Calculated density and net spin moment per atom for crystals of space group Pmmm

The data set contains 9 crystals of space group Pmmm. For each, the density and net spin moment per atom were calculated with PBEsol, using GPAW.

| crystal | density (g/cm³) | net moment per atom (μB) |
|---|---|---|
| ZrHfTiNbO8 | 6.3 | 0.029 |
| FeCoNiPd | 9.8 | 1.384 |
| Al4Co2NiIr | 8.2 | 0.067 |
| ZrCo7Si8 | 6.6 | 0.070 |
| FeCoNiPt | 12.8 | 1.390 |
| Mn2Zn4FePt | 9.9 | 1.045 |
| CoCu3 | 9.3 | 0.375 |
| Co3Ni2Ru | 9.9 | 0.956 |
| CdFeTeS | 6.7 | 0.000 |

Across the table, the density mostly rises with the net spin moment per atom, though not in every case. The tendency does not hold for FeCoNiPd and Co3Ni2Ru. Although the net spin moment per atom of FeCoNiPd is larger (1.384 μB compared with 0.956 μB), its density, 9.8 g/cm³, is lower than that of Co3Ni2Ru, 9.9 g/cm³.